Density, mean nearest-neighbour distance and density of states near the Fermi level of crystals that contain chromium

Density, mean nearest-neighbour distance and density of states near the Fermi level were calculated for 9 crystals that contain chromium with PBEsol in VASP and are collected below. The mean atomic mass needs no calculation and is given from the formula.

```
crystal           mean atomic mass (u)  density (g/cm³)  mean nearest-neighbour distance (Å)  DOS within 0.2 eV of the Fermi level (states/eV per atom)
Hf2Nb2CrN5 (R3m)                  66.5             10.6                               2.1650                                                      0.330
BaCrSb2 (I4/mmm)                 108.2              6.2                               2.9859                                                      0.741
Cr2CuS4 (C2/m)                    42.3              4.9                               2.2921                                                      0.621
Ta2V2CrN5 (P3m1)                  58.6             10.5                               2.0884                                                      0.242
Cr3W2N5 (P-6m2)                   59.4             11.1                               2.0682                                                      0.763
Cr3B4 (Immm)                      28.5              6.1                               1.9124                                                      0.648
VCr2N3 (P-6m2)                    32.8              6.8                               2.0082                                                      0.641
CrSeO6 (P4/mmm)                   28.4              4.0                               1.7953                                                      0.513
Cr3Ga (Pm-3n)                     56.4              8.0                               2.3339                                                      0.665
```

Crystals with a higher mean atomic mass mostly have a larger mean nearest-neighbour distance as well. Cr3W2N5 and Cr2CuS4 go against the trend. Mean atomic mass: 59.4 u and 42.3 u. Mean nearest-neighbour distance: 2.0682 Å and 2.2921 Å, so the mean nearest-neighbour distance of Cr3W2N5 is smaller. Of all entries, BaCrSb2 has the largest mean nearest-neighbour distance and CrSeO6 the smallest (2.9859 Å and 1.7953 Å).